Crystals that contain tellurium: volume per atom, density and formation energy

Below are 9 crystals that contain tellurium with their volume per atom, density and formation energy. The values come from LDA calculations run in SIESTA 5.4.2. The mean atomic mass is not a calculated result. It follows from the chemical formula.

```
crystal	structure	volume per atom (Å³)	density (g/cm³)	mean atomic mass (u)	formation energy (eV/atom)
CdPbTe2	Cm	29.5	8.1	144	-0.3159
NbMo3Te8	P-6m2	24.7	7.8	117	-0.2671
AlAgHg2Te4	I-42m	31.5	6.9	131	-0.1936
MgPbTeSe	R3m	26.6	6.8	110	-0.7596
Ge2Sb4Te5Se3	R3m	28.1	6.4	108	-0.1671
Mo2TeS3	Imm2	19.2	6.0	69	-0.9244
Sn4TeSeS2	Pm	26.1	5.9	93	-0.4663
Zn4Te3Se	Amm2	25.5	5.9	90	-0.3078
Zn6Te3SeS2	P31m	23.8	5.3	77	-0.4434
```

Crystals with a higher mean atomic mass tend to have a higher density as well. Sn4TeSeS2 and Mo2TeS3 go against this. Although Sn4TeSeS2 has the higher mean atomic mass of the two (93 u and 69 u), its density of 5.9 g/cm³ is lower than the 6.0 g/cm³ of Mo2TeS3.